Crystals that contain silicon: band gaps

Take 6 crystals that contain silicon. Their band gaps were worked out with PBE0@PBE in GPAW 26.7.0, and that is what the table shows. The starting point is a set of structures relaxed with PBE, a different method from the one behind these results. Unlike the other columns, the mean atomic mass follows from the formula alone.

```
crystal    structure  band gap (eV)  mean atomic mass (u)
SiO2          C222_1           8.03                  20.0
ZnSiO3          Ibam           6.09                  28.3
SiGeS4           I-4           4.14                  38.2
Hf2SiGeO8       Immm           4.07                  48.8
SiGe          P6_3mc           1.45                  50.4
Si7Sn          P-43m           1.28                  39.4
```

If you run down the column, SiO2 has the largest band gap at 8.03 eV, and Si7Sn has the smallest at 1.28 eV. On the whole, the larger the band gap, the lower the mean atomic mass, as a rule rather than without fail. The tendency does not hold for every pair. Hf2SiGeO8 has the larger band gap (4.07 eV against 1.28 eV for Si7Sn), yet its mean atomic mass of 48.8 u is higher than that of Si7Sn, at 39.4 u. The 3 crystals that contain oxygen have a mean band gap of 6.06 eV, while the others average 2.29 eV.